# Computed minimum direct gap, lattice parameter a and density for crystals of space group Pm-3m that contain nitrogen

We calculated the minimum direct gap, lattice parameter a and density of 7 crystals of space group Pm-3m that contain nitrogen. The method was LAK, and the runs were done in VASP.

| crystal | minimum direct gap (eV) | a (Å) | density (g/cm³) |
|---|---|---|---|
| GaAl3N4 | 3.127 | 4.10 | 4.988 |
| ScGa3N4 | 0.821 | 4.33 | 6.323 |
| Sc3InN4 | 1.340 | 4.58 | 5.273 |
| Ca3SbN | 0.692 | 4.88 | 3.650 |
| Ca3BiN | 0.517 | 4.93 | 4.755 |
| Sr3SbN | 0.534 | 5.24 | 4.614 |
| Sr3BiN | 0.421 | 5.28 | 5.467 |

Sr3BiN has the largest lattice parameter a here, 5.28 Å. GaAl3N4 has the smallest, 4.10 Å. The lattice parameter a and the minimum direct gap tend to go opposite ways. A larger lattice parameter a usually comes with a smaller minimum direct gap. There can be exceptions. Compare Sc3InN4 with ScGa3N4. The lattice parameter a is 4.58 Å for Sc3InN4 and 4.33 Å for ScGa3N4. The minimum direct gap is 1.340 eV for Sc3InN4 and 0.821 eV for ScGa3N4. So here the trend breaks, since the minimum direct gap of Sc3InN4 is larger.